# Calculated values for point defects in crystals that contain arsenic: change in volume per atom and distance to the site's neighbours

Collected below are the change in volume per atom and distance to the site's neighbours of 11 point defects in crystals that contain arsenic, obtained from PET-OMat-S calculations carried out with UPET 0.3.1.

```
crystal     crystal structure                      defect  change in volume (%)  mean distance to neighbours (Å)
In8As5P3                   P2                    6.25% Sn                  0.47                            2.668
Ga3In2As5                 R3m                      20% Si                 -1.41                            2.585
Ga3In3As5P               P3m1                       20% C                 -8.36                            2.302
AlGa2As2P                P3m1                      25% Si                 -0.16                            2.421
LiMnAs                 P4/nmm  Zn-doped, cell of 24 atoms                  1.07                            2.755
AlAs              zinc blende                    6.25% Zn                  0.04                            2.478
NbAs2                  I4/mmm                      20% Ti                 -0.51                            2.810
MgRh6As4                P-6m2  Fe-doped, cell of 33 atoms                 -0.79                            2.379
AlBAs2                  P-4m2                    6.25% Si                  1.29                            2.422
Mg2AsH                 P4/mmm  Te-doped, cell of 32 atoms                  2.99                            2.967
Mg3SbAs                  Pmm2  In-doped, cell of 30 atoms                  1.41                            3.110
```

The table shows a general tendency for the distance to the site's neighbours to rise with the change in volume per atom, even if individual crystals depart from it. A comparison of AlBAs2 with 6.25% Si with NbAs2 with 20% Ti runs the other way. With 1.29 % against -0.51 %, the change in volume per atom of AlBAs2 with 6.25% Si is larger, while its distance to the site's neighbours, 2.422 Å against 2.810 Å, is smaller. Of the crystals listed, 3 contain gallium. Their mean change in volume per atom is -3.31 %, against 0.75 % for the remainder.